## Calculated maximum atomic spin moment and maximum gap near the Fermi level of point defects in crystals that contain oxygen

Listed below are the maximum atomic spin moment and maximum gap near the Fermi level of 9 point defects in crystals that contain oxygen. All values were calculated with PBE in SIESTA 5.4.2. The calculations use structures previously relaxed with PBEsol.

```
crystal    crystal structure                                            defect  max. spin moment of an atom (μB)  max. gap near the Fermi level (eV)
HfSnO4                  Cmmm  12.5% N, −0.8% biaxial strain in the (010) plane                             0.700                                0.82
AlInCu2O4              P-3m1                      In vacancy, cell of 31 atoms                             0.272                                1.16
ScZnInO4                 R3m                      Sc vacancy, cell of 27 atoms                             0.585                                1.73
AlGaIn2O6                 R3                      Al vacancy, cell of 39 atoms                             0.352                                2.14
LiNbO3                   R3c                        Mo-doped, cell of 40 atoms                             0.578                                2.46
ScZnGaO4                 R3m                      Zn vacancy, cell of 27 atoms                             0.474                                2.61
HfO2                  rutile                                           6.25% N                             0.675                                2.70
Sc2GaInO6                 R3        Sc vacancy (site 1 of 2), cell of 39 atoms                             0.538                                2.84
Zr2HfGeO8                 Pm                        Sc-doped, cell of 24 atoms                             0.277                                3.98
```

The maximum gap near the Fermi level and the maximum atomic spin moment show no clear relation in this table. Among these crystals, Sc-doped Zr2HfGeO8 has the largest maximum gap near the Fermi level, at 3.98 eV, and HfSnO4 with 12.5% N the smallest maximum gap near the Fermi level, at 0.82 eV.